Calculated with MACE-MPA-0 in MACE, the transverse speed of sound and longitudinal speed of sound of 13 crystals of space group R32 that contain oxygen are collected in the table below.

```
crystal        transverse speed of sound (km/s)  longitudinal speed of sound (km/s)
MgSiO3                                      5.6                                9.84
AlGaB2O6                                    5.2                                9.16
Al3InO6                                     4.7                                8.41
ScGaO3                                      3.9                                7.54
ScInB2O6                                    4.1                                7.52
LaSc2AlO6                                   3.3                                6.67
AlIn3O6                                     3.4                                6.43
AlIn2BO6                                    3.2                                6.38
ScIn3O6                                     3.2                                6.25
ZnSnO3                                      2.8                                5.86
Sc2AlBiO6                                   2.6                                5.76
LiCuOs2O6                                   2.7                                5.64
NaSr6LiIr2O12                               2.8                                5.09
```

Where the longitudinal speed of sound is higher, the transverse speed of sound is usually higher too. Compare Sc2AlBiO6 with NaSr6LiIr2O12: the longitudinal speed of sound is 5.76 km/s against 5.09 km/s, while the transverse speed of sound is 2.6 km/s against 2.8 km/s, so Sc2AlBiO6 has the lower transverse speed of sound despite the higher longitudinal speed of sound. The transverse speed of sound ranges from 2.6 km/s for Sc2AlBiO6 to 5.6 km/s for MgSiO3.